Calculated band gaps for crystals that contain zirconium

The table lists band gaps for 9 crystals that contain zirconium, calculated with PBEsol in GPAW 26.7.0. The column for mean atomic mass is derived from the composition alone.

```
crystal	structure	band gap (eV)	mean atomic mass (u)
ZrSiO4	I-4m2	3.34	30.55
ZrSiGe2O8	P1	4.10	32.71
ZrV3N4	I4/mmm	0.00	37.51
ZrHfTiGeO8	P222	2.92	43.18
Zr3TiS8	Pmm2	0.79	48.17
ZrHf2TiO8	Amm2	2.74	52.01
BaZrNbPbO6	Pmmm	0.00	62.47
Zr4Co7Ge6	Im-3m	0.00	71.37
ZrAg	R-3m	0.00	99.55
```

A higher mean atomic mass is mostly accompanied by a smaller band gap. The tendency does not hold for ZrHf2TiO8 compared with ZrV3N4. Although the mean atomic mass of ZrHf2TiO8 is higher (52.01 u against 37.51 u), its band gap, 2.74 eV, is larger than the 0.00 eV of ZrV3N4. For the subset of 5 crystals that contain oxygen, the average band gap is 2.62 eV. The complementary subset averages 0.20 eV. Measured band gaps are usually larger than those calculated with PBEsol.